Below are 9 crystals that contain zirconium, each with its volume per atom, formation energy and density of states near the Fermi level as calculated with r2SCAN in VASP.

```
crystal,volume per atom (Å³),formation energy (eV/atom),DOS within 0.2 eV of the Fermi level (states/eV per atom)
ZrTa (P-3m1),20.56,0.280,1.6
ZrNbFe2 (Amm2),14.95,0.246,1.0
Zr2V3W4Mo (Cmm2),16.07,0.063,0.9
CaZrAl8 (C2/m),19.39,-0.149,0.4
Zr2InSi (P6_3/mmc),22.40,-0.503,0.5
Zr3HfNbN5 (Imm2),11.69,-1.825,0.4
ZrHfTi2N4 (P4mm),10.80,-1.945,0.4
ZrHf2TiN4 (I-4m2),11.24,-1.967,0.3
ZrO (P-62m),12.88,-2.955,0.0
```

Crystals with a higher formation energy mostly have a larger volume per atom too. Zr2InSi and ZrNbFe2 are one counterexample. The formation energy of ZrNbFe2 (0.246 eV/atom) is higher than that of Zr2InSi (-0.503 eV/atom), but the volume per atom of ZrNbFe2 (14.95 Å³) is smaller than that of Zr2InSi (22.40 Å³). The volume per atom ranges from 10.80 Å³ for ZrHfTi2N4 up to 22.40 Å³ for Zr2InSi.